## Results for crystals of space group I4mm: density, lattice parameter a and formation energy

The following table holds calculated density, lattice parameter a and formation energy for 9 crystals of space group I4mm. The calculations used PBE+D3 and were run in CP2K. The column of mean atomic mass follows from the chemical formula and was not calculated.

```
crystal    mean atomic mass (u)  density (g/cm³)   a (Å)  formation energy (eV/atom)
SrAuSi3                    73.8              6.4  4.3869                     −0.3994
ZnCdSn2O4                  59.9              5.6  5.6361                     −1.0502
ZnCuSn2O4                  53.8              5.4  5.5110                     −0.9174
MgZnSn2O4                  48.9              4.7  5.5495                     −1.3819
CaZnSn2O4                  50.9              4.6  5.6424                     −1.5298
SrCdSi3                    56.9              4.5  4.6009                     −0.0819
Ca4BiAs                    74.0              4.1  4.6865                     −0.8790
Ca4SbAs                    59.5              3.4  4.6408                     −0.9516
Ca4SnAs                    59.0              3.3  4.6159                     −0.7357
```

The largest lattice parameter a in the table belongs to CaZnSn2O4, the smallest lattice parameter a to SrAuSi3. A higher formation energy is, for the most part, accompanied by a smaller lattice parameter a. Compare ZnCdSn2O4 and MgZnSn2O4: the first has the higher formation energy, −1.0502 eV/atom against −1.3819 eV/atom, but its lattice parameter a is larger, 5.6361 Å against 5.5495 Å.